We calculated the electron affinity, minimum direct gap and surface energy of 7 films with (100) faces using PBE as implemented in SIESTA, and the results are collected in the following table.

```
crystal        crystal structure    film  electron affinity (eV)  minimum direct gap (eV)  surface energy (J/m²)
Pd2TeSe3(100)               P2_1  12.1 Å                     4.3                    0.614                  0.433
GaInO3(100)                 C2/m   6.5 Å                     5.0                    1.748                  0.440
LiAg3Cl4(100)               C2/m  19.1 Å                     4.3                    1.798                  0.336
Cd4HgTe5(100)               Imm2   4.7 Å                     3.3                    2.034                  0.204
MgSiN2(100)               Pna2_1  13.3 Å                     2.4                    2.293                  1.979
AlGaO3(100)                 C2/m  11.9 Å                     4.1                    3.009                  0.547
ZrO2(100)               P4_2/nmc  12.7 Å                     2.1                    3.236                  1.306
```

The electron affinity is largest for GaInO3(100) (5.0 eV) and smallest for ZrO2(100) (2.1 eV). The electron affinity tends to decrease as the minimum direct gap increases, so that crystals whose minimum direct gap is larger mostly show a smaller electron affinity. This trend does not hold for every pair, however. Of GaInO3(100) and Pd2TeSe3(100), GaInO3(100) has the larger minimum direct gap (1.748 eV against 0.614 eV), yet its electron affinity (5.0 eV) is larger than that of Pd2TeSe3(100) (4.3 eV).